# Calculated densities of states near the Fermi level for crystals of three elements

Using CP2K 2026.2 with optB88-vdW, the densities of states near the Fermi level were calculated for 12 crystals of three elements, and the results are collected in the table below. For the relaxation of the crystal structures, PBE was used, a different method from the one behind these values. The column with the mean atomic mass follows from the formula alone and is not a calculated result.

| crystal | DOS within 0.2 eV of the Fermi level (states/eV per atom) | mean atomic mass (u) |
|---|---|---|
| Zr2NbN3 (Immm) | 0.36 | 52.9 |
| ZrNbN2 (P-6m2) | 0.39 | 53.0 |
| TiTaAl4 (Amm2) | 0.42 | 56.1 |
| HfAlC2 (R-3m) | 0.54 | 57.4 |
| TaVC2 (P-6m2) | 0.47 | 64.0 |
| MoSiGe (I4mm) | 0.14 | 65.6 |
| Ta2NbAl6 (C222) | 0.74 | 68.5 |
| NbW2Si6 (C2/m) | 0.25 | 69.9 |
| Ta2Nb3N5 (R-3m) | 0.47 | 71.1 |
| TaNbN2 (Pmmn) | 0.43 | 75.5 |
| CaPd2Ge2 (I4/mmm) | 0.54 | 79.6 |
| HfTaN2 (P-6m2) | 0.33 | 96.9 |

In this table, there is no clear relation between the density of states near the Fermi level and the mean atomic mass. The density of states near the Fermi level ranges from 0.14 states/eV per atom for MoSiGe up to 0.74 states/eV per atom for Ta2NbAl6.